Calculated volume per atom and minimum optical phonon frequency of crystals that contain phosphorus

The table lists the volume per atom and minimum optical phonon frequency of 9 crystals that contain phosphorus, calculated with r2SCAN+D3(BJ)-ATM in the unnamed plane-wave code.

\begin{tabular}{lrr}
\hline
crystal & volume per atom (Å³) & min. optical phonon at Γ (cm⁻¹) \\
\hline
Al4B4As3PN4 (P-6m2) & 15.6 & 27.19 \\
SrHgPI (Pmm2) & 33.9 & 41.07 \\
CaCdSn2P4 (I-4) & 26.9 & 61.73 \\
TaPBr8 (P2/m) & 29.3 & -106.17 \\
Al2InP2N (P3m1) & 18.4 & 65.38 \\
TaPO4 (Cmcm) & 10.9 & -206.24 \\
B6Sb5P (P31m) & 16.6 & 103.30 \\
Ca2PH3O6 (P-62m) & 10.3 & 92.99 \\
AsPO4 (Cmcm) & 12.0 & -299.63 \\
\hline
\end{tabular}

Of all entries, the minimum optical phonon frequency is highest for B6Sb5P, at 103.30 cm⁻¹, and lowest for AsPO4, at −299.63 cm⁻¹. No clear relation between volume per atom and minimum optical phonon frequency is evident in this table. A mean minimum optical phonon frequency of −137.63 cm⁻¹ is found for the 3 entries that contain oxygen, as against 32.08 cm⁻¹ for the others. Negative entries in the phonon frequency table represent imaginary frequencies, and a structure that shows them is not stable in the form given.